Volume per atom and density computed for crystals that contain chlorine

For 12 crystals that contain chlorine I have put together the volume per atom and density below. None of these numbers are measured. They come from PBE calculations run in VASP 6.6.1. Only the mean atomic mass is not a calculated value here. It is taken from the formula of each crystal.

```
crystal,volume per atom (Å³),density (g/cm³),mean atomic mass (u)
NaCl (P1),23.4,2.1,29.22
Al5Cl2 (P4/mmm),21.4,2.3,29.40
Al3Cl (R-3m),20.4,2.4,29.10
LiCoCl3 (P4mm),23.9,2.4,34.44
Cs2Cl (rutile),63.8,2.6,100.42
Cs2Cl (Pnnm),63.6,2.6,100.42
PdCl4 (Immm),30.4,2.7,49.64
SrInCl3 (R-3c),35.8,2.9,61.76
Hf3B2Cl4 (Immm),37.3,3.5,77.65
In2Cl (cubic Laves),29.9,4.9,88.36
RuH2Cl (P1),10.4,5.5,34.63
Hf7Cl (P1),21.4,12.4,160.61
```

As a rough guide, the crystals whose density is higher are mostly also the ones whose mean atomic mass is higher. The tendency does not hold for RuH2Cl and Cs2Cl (rutile). Although RuH2Cl has a higher density (5.5 g/cm³ against 2.6 g/cm³), its mean atomic mass (34.63 u) is lower than that of Cs2Cl (rutile) (100.42 u). Although the atoms of Cs2Cl (rutile) are heavier than those of RuH2Cl, Cs2Cl (rutile) is less dense. Each atom takes up more room, 63.8 Å³ against 10.4 Å³, and because density is mean atomic mass divided by volume per atom, that difference outweighs the larger mass. The density ranges from 2.1 g/cm³ for NaCl up to 12.4 g/cm³ for Hf7Cl.